## Table of calculated mean nearest-neighbour distance and density for crystals that contain copper

For 13 crystals that contain copper, the mean nearest-neighbour distance and density were calculated with RPBE. The calculations were performed with SIESTA 5.4.2, and the results are collected in the table. Mean atomic masses were obtained from the chemical formulas rather than from the calculations.

| crystal | mean atomic mass (u) | mean nearest-neighbour distance (Å) | density (g/cm³) |
|---|---|---|---|
| Hf2Cu (cubic Laves) | 140 | 3.00 | 10.842 |
| CuAg2Sn (Pmmn) | 99 | 2.93 | 8.812 |
| InCuAg2 (P3m1) | 99 | 2.85 | 8.657 |
| CuSn4 (Ccce) | 108 | 2.85 | 6.914 |
| InCuAu (P3m1) | 125 | 2.77 | 10.989 |
| CuPtIrRu (P4mm) | 138 | 2.68 | 15.992 |
| Zn2Cu (cubic Laves) | 65 | 2.63 | 7.423 |
| Al4CuPt (I422) | 61 | 2.61 | 6.353 |
| InNiCu (P3m1) | 79 | 2.61 | 8.485 |
| Al2Cu3 (C2/m) | 49 | 2.57 | 6.104 |
| Cu2HgSnS4 (I-4) | 72 | 2.42 | 5.120 |
| Cu2ZnSnS4 (I-42m) | 55 | 2.39 | 4.199 |
| TaNbCu2O6 (R3) | 50 | 1.98 | 7.095 |

The highest density in the table is found for CuPtIrRu, at 15.992 g/cm³, and the lowest for Cu2ZnSnS4, at 4.199 g/cm³. The mean atomic masses and densities in the table are broadly correlated: crystals with a higher mean atomic mass mostly show a higher density.

An exception to this trend is Cu2HgSnS4: its mean atomic mass is higher than that of TaNbCu2O6 (72 u vs 50 u), yet its density is lower (5.120 g/cm³ vs 7.095 g/cm³). Since density is the mean atomic mass divided by the volume per atom, the lower density of Cu2HgSnS4 relative to TaNbCu2O6 results from the larger volume taken up by its atoms (23.297 Å³ against 11.631 Å³), despite their greater mass. An additional case in which the trend is not obeyed is given by CuSn4 and InNiCu. Of the two, the higher mean atomic mass is found for CuSn4, at 108 u versus 79 u, while the density of CuSn4 is lower, at 6.914 g/cm³ versus 8.485 g/cm³. More room is taken up per atom in CuSn4 than in InNiCu, at 25.861 Å³ and 15.464 Å³ respectively. For this reason CuSn4 is the less dense of the two, although its atoms are heavier. The mean density amounts to 6.261 g/cm³ for the 4 crystals that contain tin and to 9.104 g/cm³ for all other crystals in the table. The mean atomic mass of Hf2Cu is 140 u, close to the 138 u of CuPtIrRu, whereas the density is 10.842 g/cm³ for Hf2Cu and 15.992 g/cm³ for CuPtIrRu.